**Computed maximum shift of a host atom and outward shift of the neighbours of point defects in crystals that contain niobium**

We run VASP with r2SCAN on 8 point defects in crystals that contain niobium and report their calculated maximum shift of a host atom and outward shift of the neighbours in the table.

```
crystal     crystal structure                                      defect  max. shift of a host atom (Å)  mean outward shift of neighbours (Å)
TiNbB4                 P6/mmm                Nb vacancy, cell of 23 atoms                          0.040                                -0.038
HfTa2Nb3N6               Amm2  Nb vacancy (site 1 of 3), cell of 23 atoms                          0.094                                 0.069
ZrNbC2                   R-3m         Nb-on-Zr antisite, cell of 28 atoms                          0.042                                -0.042
Nb2PtRu                P4/mmm         Nb-on-Pt antisite, cell of 32 atoms                          0.288                                 0.073
Ta2NbN3                  Amm2                Nb vacancy, cell of 29 atoms                          0.137                                 0.114
NbMo                     Cmm2  Nb vacancy (site 1 of 3), cell of 23 atoms                          0.076                                -0.022
TaNb3P4                    C2   P vacancy (site 3 of 3), cell of 31 atoms                          0.048                                 0.023
NbN                 NiAs type                 N vacancy, cell of 35 atoms                          0.035                                 0.009
```

The outward shift of the neighbours reaches its maximum for the Nb vacancy in Ta2NbN3 (0.114 Å) and its minimum for the Nb-on-Zr antisite in ZrNbC2 (-0.042 Å). Where the outward shift of the neighbours is larger, the maximum shift of a host atom is usually larger too. One exception involves the N vacancy in NbN and the Nb-on-Zr antisite in ZrNbC2. The outward shift of the neighbours of the N vacancy in NbN is larger (0.009 Å against -0.042 Å), but its maximum shift of a host atom is smaller (0.035 Å against 0.042 Å). The mean outward shift of the neighbours reaches 0.069 Å among the 3 crystals that contain tantalum and -0.004 Å among the rest.